The table lists the density, mean nearest-neighbour distance and formation energy of 7 crystals of three elements, calculated with PBEsol in VASP 6.6.1. The mean atomic mass requires no calculation beyond the formula, so it is not a computed result.

| crystal | density (g/cm³) | mean nearest-neighbour distance (Å) | formation energy (eV/atom) | mean atomic mass (u) |
|---|---|---|---|---|
| SrAl2Ga2 (P-3m1) | 4.0 | 2.72 | -0.181 | 56.2 |
| Ir4SiGe3 (Cm) | 13.4 | 2.44 | -0.344 | 126.9 |
| Ti2Zn3Rh3 (Fmmm) | 9.0 | 2.60 | -0.517 | 75.1 |
| Co3RuSi8 (R-3m) | 5.3 | 2.29 | -0.519 | 41.9 |
| CaBe2As2 (P-3m1) | 4.0 | 2.44 | -0.631 | 41.6 |
| LiCuF2 (P6_3/mmc) | 4.9 | 2.05 | -1.871 | 27.1 |
| NaFeF3 (Cmcm) | 3.9 | 2.11 | -2.215 | 27.2 |

The largest mean nearest-neighbour distance in the table belongs to SrAl2Ga2 (2.72 Å), the smallest to LiCuF2 (2.05 Å). On the whole, the mean nearest-neighbour distance and the formation energy rise together: where the mean nearest-neighbour distance is larger, the formation energy is mostly higher too. Ti2Zn3Rh3 and Ir4SiGe3 go against this tendency. The mean nearest-neighbour distance of Ti2Zn3Rh3 is larger (2.60 Å against 2.44 Å), while its formation energy is lower: -0.517 eV/atom against -0.344 eV/atom.